## Table of density, density of states near the Fermi level and Young's modulus for crystals that contain yttrium

This table holds calculated values of the density, density of states near the Fermi level and Young's modulus for 7 crystals that contain yttrium. The calculations were done in CP2K 2026.2 at the PBEsol level. The mean atomic mass follows from the formula and does not depend on the calculations.

\begin{tabular}{lrrrr}
\hline
crystal & density (g/cm³) & DOS within 0.2 eV of the Fermi level (states/eV per atom) & mean atomic mass (u) & Young's modulus (GPa) \\
\hline
YIn (CsCl type) & 6.6 & 0.5 & 101.86 & 61.95 \\
YAg2 (P6/mmm) & 8.0 & 0.7 & 101.55 & 62.06 \\
Y4PSe3 (Pm-3m) & 5.7 & 0.4 & 77.94 & 122.50 \\
YIn3N4 (Pm-3m) & 7.6 & 0.1 & 61.17 & 256.17 \\
Y4PS3 (Pm-3m) & 4.8 & 0.3 & 60.35 & 151.39 \\
YAl2 (cubic Laves) & 4.0 & 0.6 & 47.62 & 151.49 \\
YB2 (P6/mmm) & 5.1 & 0.3 & 36.84 & 364.63 \\
\hline
\end{tabular}

There is a general tendency for the mean atomic mass to be lower in crystals whose Young's modulus is higher. Not every pair follows this. Although YIn3N4 has a higher Young's modulus than Y4PS3 (256.17 GPa against 151.39 GPa), its mean atomic mass is higher (61.17 u against 60.35 u).